Surface energy and band gap across films with (11-20) faces

Here are 10 films with (11-20) faces. We calculated their surface energy and band gap with PBEsol, using the unnamed code.

| crystal | crystal structure | film | surface energy (J/m²) | band gap (eV) |
|---|---|---|---|---|
| HgZnTe2(11-20) | R3m | 4.4 Å | 0.19 | 1.7 |
| ZnInAsSe(11-20) | R3m | 16.7 Å | 0.43 | 0.8 |
| SrMg2As2(11-20) | P-3m1 | 17.6 Å | 0.85 | 1.2 |
| Si7Pb(11-20) | R3m | 3.9 Å | 0.91 | 0.0 |
| CoCuSn2(11-20) | P-3m1 | 4.0 Å | 1.27 | 0.0 |
| ZrSiC2(11-20) | P3m1 | 8.3 Å | 1.30 | 0.0 |
| YAlInN3(11-20) | P3m1 | 9.7 Å | 1.69 | 0.5 |
| ZrWC2(11-20) | P-6m2 | 6.1 Å | 2.68 | 0.0 |
| FeCo2(11-20) | P-6m2 | 6.1 Å | 2.70 | 0.0 |
| MgMoN2(11-20) | P6_3/mmc | 7.2 Å | 3.42 | 0.0 |

- Now compare the surface energy with the band gap. A higher surface energy mostly comes with a smaller band gap.
- Here's an exception. The surface energy of YAlInN3(11-20), 1.69 J/m², is higher than the 0.91 J/m² of Si7Pb(11-20). Even so, the band gap of YAlInN3(11-20) is larger: 0.5 eV, where Si7Pb(11-20) has 0.0 eV.
- For the surface energy, the two ends are MgMoN2(11-20) at 3.42 J/m² and HgZnTe2(11-20) at 0.19 J/m².